### Sheets that contain platinum: ionisation energy, electron affinity and minimum direct gap

We calculated ionisation energy, electron affinity and minimum direct gap for 9 sheets that contain platinum with LDA, using Quantum ESPRESSO 7.5. The table gives the results. The underlying structures come from a prior relaxation with PBE+D3(BJ).

\begin{tabular}{lrrrr}
\hline
crystal & form & ionisation energy (eV) & electron affinity (eV) & minimum direct gap (eV) \\
\hline
PtSnSe2S2 & 2 layers & 5.539 & 5.1 & 0.834 \\
PdPtCl4 & 2 layers & 6.528 & 5.5 & 1.050 \\
PtSe2 & 2 layers & 5.048 & 4.9 & 0.740 \\
PtO2 & 5 layers & 7.246 & 6.0 & 1.831 \\
PtSnS4 & 3 layers & 6.140 & 5.4 & 0.902 \\
PtTe2 & turned 180°, Te over Te & 4.808 & 4.5 & 0.532 \\
HfPtS4 & 3 layers & 6.200 & 5.5 & 0.972 \\
NiPtO4 & 2 layers & 7.599 & 7.1 & 0.492 \\
PtS2 & 2 layers & 5.711 & 5.0 & 1.128 \\
\hline
\end{tabular}

In most cases, the ionisation energy increases as the electron affinity does. The trend does not hold for PtSnSe2S2 and PtS2. With 5.1 eV against 5.0 eV, the electron affinity of PtSnSe2S2 is larger, while its ionisation energy, 5.539 eV against 5.711 eV, is lower. NiPtO4 has the largest electron affinity in the table, 7.1 eV. The smallest electron affinity, 4.5 eV, belongs to PtTe2.